### Crystals that contain calcium: minimum direct gaps

Below you find the minimum direct gaps of 10 crystals that contain calcium. None of these values were measured. They were calculated with PBE in Elk. The average atomic mass is given for reference. It follows from the formula of each crystal.

<table>
<tr><th>crystal</th><th>structure</th><th>minimum direct gap (eV)</th><th>mean atomic mass (u)</th></tr>
<tr><td>Ca3BiN</td><td>Pm-3m</td><td>0.40</td><td>69</td></tr>
<tr><td>CaZn2As2</td><td>P-3m1</td><td>0.38</td><td>64</td></tr>
<tr><td>BaCaCl2F2</td><td>R-3m</td><td>3.28</td><td>48</td></tr>
<tr><td>Ca3AsN</td><td>Pm-3m</td><td>0.74</td><td>42</td></tr>
<tr><td>CaCdF4</td><td>R-3m</td><td>4.59</td><td>38</td></tr>
<tr><td>Ca3PN</td><td>Pm-3m</td><td>0.83</td><td>33</td></tr>
<tr><td>Ca2NCl</td><td>P-3m1</td><td>2.29</td><td>32</td></tr>
<tr><td>CaTiO3</td><td>Amm2</td><td>2.99</td><td>27</td></tr>
<tr><td>CaF2</td><td>Pmc2_1</td><td>6.65</td><td>26</td></tr>
<tr><td>CaMgF4</td><td>Cmmm</td><td>6.69</td><td>23</td></tr>
</table>

The minimum direct gap and the mean atomic mass tend to move in opposite directions. Where the minimum direct gap is larger, the mean atomic mass is usually lower. A few crystals may not follow this. Here is one exception. The minimum direct gap of BaCaCl2F2 is 3.28 eV, and that of Ca3PN is 0.83 eV. So BaCaCl2F2 has the larger minimum direct gap. But the mean atomic mass of BaCaCl2F2 is higher: 48 u, compared with 33 u for Ca3PN. Here is one more case that does not follow the tendency. It concerns CaCdF4 and Ca2NCl. CaCdF4 has a larger minimum direct gap than Ca2NCl (4.59 eV and 2.29 eV). But CaCdF4 has a higher mean atomic mass (38 u and 32 u). Which crystal has the largest minimum direct gap? The answer is CaMgF4, with 6.69 eV. The smallest minimum direct gap is found for CaZn2As2, with 0.38 eV.